I calculated volume per atom, density, maximum atomic spin moment and formation energy for 12 crystals that contain cobalt with BLYP, using SIESTA. The results are collected in the table below.

```
crystal        structure  volume per atom (Å³)  density (g/cm³)  max. spin moment of an atom (μB)  formation energy (eV/atom)
SrCoO2            P4/mmm                13.892              5.3                             1.803                      −2.036
MnFeCo2Ni2Pt2       Pmmm                13.245             11.5                             3.448                      −0.161
CoRu           NiAs type                13.059             10.2                             1.327                       0.182
FeCoNiPt            Pmmm                13.056             11.7                             2.929                      −0.148
Co3Pd               C2/m                12.807              9.2                             1.774                       0.082
CaCoO2            P4/mmm                12.283              4.4                             1.793                      −2.089
AlCo3               Immm                11.974              7.1                             1.530                      −0.207
CoAgO2            P4/mmm                11.948              6.9                             2.622                      −0.350
CoCu           NiAs type                11.847              8.6                             1.573                       0.140
Co3Cu               C2/m                11.635              8.6                             1.652                       0.104
CoNi           NiAs type                11.242              8.7                             1.672                       0.002
Mn2CoSnO6             R3                11.210              5.7                             4.074                      −1.484
```

I find the highest density for FeCoNiPt (11.7 g/cm³) and the lowest for CaCoO2 (4.4 g/cm³). Sorting by density shows a tendency: the crystals with a higher density mostly have a higher formation energy. MnFeCo2Ni2Pt2 and CoCu are an exception. MnFeCo2Ni2Pt2 has the higher density (11.5 g/cm³ against 8.6 g/cm³). Yet its formation energy is lower, at −0.161 eV/atom against 0.140 eV/atom. For the 4 crystals that contain oxygen, the density averages 5.6 g/cm³. For all other crystals in the table it averages 9.4 g/cm³.